Computed values of maximum atomic spin moment and formation energy, crystals of space group P3m1

This table holds the calculated maximum atomic spin moment and formation energy of 13 crystals of space group P3m1. The calculations were done in GPAW at the PBE+D3(BJ) level. Unlike the other columns, the mean atomic mass is simply worked out from the formula.

<table>
<tr><th>crystal</th><th>max. spin moment of an atom (μB)</th><th>mean atomic mass (u)</th><th>formation energy (eV/atom)</th></tr>
<tr><td>FeSbS4</td><td>1.63</td><td>50.97</td><td>-0.264</td></tr>
<tr><td>VBiSe2S2</td><td>0.84</td><td>80.33</td><td>-0.309</td></tr>
<tr><td>VPt3Se7S</td><td>1.51</td><td>101.75</td><td>-0.441</td></tr>
<tr><td>VSbCl</td><td>0.93</td><td>69.38</td><td>-0.466</td></tr>
<tr><td>NbReW2Se8</td><td>0.44</td><td>106.55</td><td>-0.520</td></tr>
<tr><td>VSn2Se2S4</td><td>1.19</td><td>63.84</td><td>-0.549</td></tr>
<tr><td>Ta3VSe8</td><td>0.88</td><td>102.13</td><td>-0.781</td></tr>
<tr><td>V2W2Se3S5</td><td>0.74</td><td>72.23</td><td>-0.858</td></tr>
<tr><td>NbFeW2S8</td><td>1.51</td><td>64.41</td><td>-0.869</td></tr>
<tr><td>V2Mo2Se3S5</td><td>0.75</td><td>57.58</td><td>-0.887</td></tr>
<tr><td>TaReMo2S8</td><td>0.36</td><td>67.96</td><td>-0.902</td></tr>
<tr><td>Nb3MoSe4S4</td><td>0.00</td><td>68.23</td><td>-0.961</td></tr>
<tr><td>Ti2ReWS8</td><td>0.42</td><td>60.19</td><td>-0.979</td></tr>
</table>

In most cases, the crystal with the higher formation energy also has the larger maximum atomic spin moment. This does not hold for VBiSe2S2 and NbFeW2S8. The formation energy of VBiSe2S2 is higher (-0.309 eV/atom against -0.869 eV/atom), but its maximum atomic spin moment of 0.84 μB is smaller than the 1.51 μB of NbFeW2S8. Among the entries, 3 crystals contain molybdenum. Their maximum atomic spin moment averages 0.37 μB, and that of the other crystals 1.01 μB. Although V2W2Se3S5 and NbFeW2S8 are close in formation energy, at -0.858 eV/atom and -0.869 eV/atom, their maximum atomic spin moment is quite different (0.74 μB and 1.51 μB).